Crystals of three elements, calculated volume per atom, density and Fermi velocity

This section collects volume per atom, density and Fermi velocity for 7 crystals of three elements. All values are my own LDA+SOC results from VASP 6.6.1.

| crystal | structure | volume per atom (Å³) | density (g/cm³) | mean Fermi velocity (×10⁵ m/s) |
|---|---|---|---|---|
| HfInCu2 | Heusler | 15.23 | 11.5 | 7.2 |
| VWC2 | P-3m1 | 9.66 | 11.1 | 3.3 |
| TaVC2 | P-3m1 | 10.23 | 10.4 | 3.3 |
| ScInCu2 | Heusler | 15.22 | 7.8 | 6.1 |
| VMoC2 | P-3m1 | 9.56 | 7.4 | 3.1 |
| MgSnBi2 | R3m | 35.94 | 6.5 | 4.0 |
| MgSnSb2 | R3m | 33.54 | 4.8 | 3.6 |

Crystals with a larger volume per atom mostly have a higher Fermi velocity as well. MgSnBi2 and HfInCu2 go against this: MgSnBi2 has the larger volume per atom of the two (35.94 Å³ against 15.23 Å³), yet its Fermi velocity is lower (4.0 ×10⁵ m/s against 7.2 ×10⁵ m/s). Of all entries, HfInCu2 shows the highest Fermi velocity (7.2 ×10⁵ m/s) and VMoC2 the lowest (3.1 ×10⁵ m/s). Mean Fermi velocity: 3.2 ×10⁵ m/s for the 3 crystals that contain vanadium, 5.2 ×10⁵ m/s for the rest.